We calculated the elastic constant C33 and bulk modulus for 9 crystals that contain zirconium and collected the results in the table below. The method was r2SCAN, and the program was the unnamed code.

```
crystal	structure	C33 (GPa)	bulk modulus (GPa)
Zr5Se4	I4/m	149.89	84
ZrTiCu	P4/nmm	211.00	117
Li5ZrAs2N	P4/mmm	214.68	66
ZrPtRuSi2	I-4m2	367.89	207
ZrNbC2	P-3m1	512.36	269
ZrTaC2	P-3m1	533.09	281
ZrVC2	P4/mmm	546.73	252
ZrHfCO	P4/mmm	559.73	238
ZrTi2NbN4	P4mm	560.07	283
```

Next we compared the bulk modulus with the elastic constant C33. Crystals with a higher bulk modulus mostly had a higher elastic constant C33 as well, though not in every case. Not all crystals followed this. Compared with ZrHfCO, ZrNbC2 had a higher bulk modulus, 269 GPa against 238 GPa, and still a lower elastic constant C33, 512.36 GPa against 559.73 GPa. Of all the crystals, ZrTi2NbN4 had the highest bulk modulus (283 GPa), while Li5ZrAs2N had the lowest (66 GPa).

We should add that not every crystal in this list is known to be makeable. Calculations like ours do not show this, and some of the crystals exist only on paper.